## Data set on crystals that contain platinum: mean nearest-neighbour distance, maximum zone-centre phonon frequency without LO shift and formation energy

For 12 crystals that contain platinum, the mean nearest-neighbour distance, maximum zone-centre phonon frequency without LO shift and formation energy were computed with PBE using VASP 6.6.1, and the results are collected in the following table.

<table>
<tr><th>crystal</th><th>structure</th><th>mean nearest-neighbour distance (Å)</th><th>max. phonon at Γ, no LO shift (cm⁻¹)</th><th>formation energy (eV/atom)</th></tr>
<tr><td>ZrPtRuSi2</td><td>I-4m2</td><td>2.4918</td><td>533.3</td><td>-0.860</td></tr>
<tr><td>CoPtSi2</td><td>Pmc2_1</td><td>2.3090</td><td>424.8</td><td>-0.639</td></tr>
<tr><td>V6PtSi</td><td>Pm-3</td><td>2.4219</td><td>314.7</td><td>-0.444</td></tr>
<tr><td>PtIrMo6</td><td>Pm-3</td><td>2.5647</td><td>257.6</td><td>-0.097</td></tr>
<tr><td>PtMo3</td><td>Pm-3n</td><td>2.5790</td><td>251.9</td><td>-0.109</td></tr>
<tr><td>Ni3Pt</td><td>Cu3Au type</td><td>2.5843</td><td>246.6</td><td>-0.073</td></tr>
<tr><td>Cu2Pt</td><td>CdI2 type</td><td>2.5865</td><td>235.0</td><td>-0.106</td></tr>
<tr><td>PtSnSe4</td><td>Imma</td><td>2.5714</td><td>220.5</td><td>-0.379</td></tr>
<tr><td>AuPtSn2</td><td>P-3m1</td><td>2.7841</td><td>164.2</td><td>-0.364</td></tr>
<tr><td>LaPtBi</td><td>half-Heusler</td><td>3.0171</td><td>125.8</td><td>-1.045</td></tr>
<tr><td>LuPtBi</td><td>half-Heusler</td><td>2.8870</td><td>119.3</td><td>-0.998</td></tr>
<tr><td>PtBi4</td><td>P4/nbm</td><td>2.9576</td><td>101.0</td><td>-0.113</td></tr>
</table>

The maximum zone-centre phonon frequencies without LO shift range from 101.0 cm⁻¹ for PtBi4 to 533.3 cm⁻¹ for ZrPtRuSi2. In general, the maximum zone-centre phonon frequency without LO shift is lower where the mean nearest-neighbour distance is larger. A counterexample is Ni3Pt, whose mean nearest-neighbour distance (2.5843 Å) is larger than that of PtSnSe4 (2.5714 Å) but whose maximum zone-centre phonon frequency without LO shift (246.6 cm⁻¹) is higher than the value for PtSnSe4 (220.5 cm⁻¹). For the subset of 3 crystals that contain silicon, the average maximum zone-centre phonon frequency without LO shift amounts to 424.3 cm⁻¹, whereas the other crystals average 191.3 cm⁻¹.